Calculated values (PBE, SIESTA) of the elastic constant C33, density of states near the Fermi level and minimum optical phonon frequency are listed for 7 crystals of space group R-3m.

| crystal | C33 (GPa) | DOS within 0.2 eV of the Fermi level (states/eV per atom) | min. optical phonon at Γ (cm⁻¹) |
|---|---|---|---|
| Zn2AsBr | 93.51 | 0.2 | −33 |
| GeSnN2 | 239.16 | 0.3 | −160 |
| Li6ScPb | 51.86 | 0.8 | 34 |
| Ca4Li2ZnCd | 53.85 | 0.9 | 63 |
| Li6LaSc | 27.27 | 1.3 | 27 |
| ZrHf | 181.68 | 1.5 | 64 |
| PdPt4 | 320.25 | 1.9 | 37 |

Range of the elastic constant C33: from 27.27 GPa for Li6LaSc to 320.25 GPa for PdPt4. There is no clear relation between the elastic constant C33 and the density of states near the Fermi level of these crystals. Mean elastic constant C33: 44.33 GPa for the 3 crystals that contain lithium, 208.65 GPa for the rest.

In the table of phonon frequencies, a negative value stands for an imaginary frequency. Such a mode indicates that the structure, as given, is not stable.